**Table of point defects in crystals that contain aluminium with maximum atomic spin moment and gap between filled and empty levels**

This table holds maximum atomic spin moment and gap between filled and empty levels of 7 point defects in crystals that contain aluminium. None of it is measured. I calculated everything with PBE0 in VASP 6.6.1. All structures had been relaxed with PBE first.

```
crystal,crystal structure,defect,max. spin moment of an atom (μB),gap between filled and empty levels (eV)
AlN,wurtzite,"C-doped, cell of 36 atoms",0.316,2.3
AlBN2,R3m,"N vacancy (next to 1 B), cell of 27 atoms",0.274,1.7
AlAs,wurtzite,"As interstitial, cell of 49 atoms",0.166,1.5
Al5As3P2,R3m,"Al vacancy (site 3 of 5), cell of 69 atoms",0.289,1.4
AlP,I-4m2,"Si-doped, −0.8% biaxial strain in the (001) plane, cell of 54 atoms",0.158,0.9
Al4GaP5,R3m,"P vacancy (site 2 of 5), cell of 29 atoms",0.151,0.0
Al2AsP,P-4m2,12.5% Ge,0.250,0.0
```

Mean gap between filled and empty levels: 0.6 eV for the 4 crystals that contain phosphorus, 1.8 eV for the rest. A larger gap between filled and empty levels tends to go with a larger maximum atomic spin moment, though not in every case. Si-doped AlP and Al2AsP with 12.5% Ge go against this. Si-doped AlP has the larger gap between filled and empty levels (0.9 eV against 0.0 eV), yet its maximum atomic spin moment is smaller: 0.158 μB against 0.250 μB.